Calculated maximum atomic spin moment, lattice parameter c, degree of spin polarisation near the Fermi level and Fermi velocity for crystals of the NiAs type

Listed here are 6 crystals of the NiAs type together with their maximum atomic spin moment, lattice parameter c, degree of spin polarisation near the Fermi level and Fermi velocity, each obtained from an LDA calculation in GPAW.

```
crystal,max. spin moment of an atom (μB),c (Å),degree of spin polarisation (%),mean Fermi velocity (×10⁵ m/s)
MnBi,2.961,5.5025,23,3.484
FeSb,0.985,4.9221,28,3.547
CoCu,1.429,8.2071,62,3.105
CoPt,1.825,8.3681,62,3.618
CoPd,1.844,8.3272,72,3.326
CoAg,1.616,8.7752,75,2.869
```

Crystals with a higher degree of spin polarisation near the Fermi level tend to have a larger lattice parameter c as well, though the trend is not strict. Among the crystals that break the pattern are FeSb and MnBi, where a higher degree of spin polarisation near the Fermi level for FeSb (28 % against 23 %) goes with a smaller lattice parameter c (4.9221 Å against 5.5025 Å). At 8.7752 Å, the lattice parameter c of CoAg is the largest listed, whereas that of FeSb, at 4.9221 Å, is the smallest.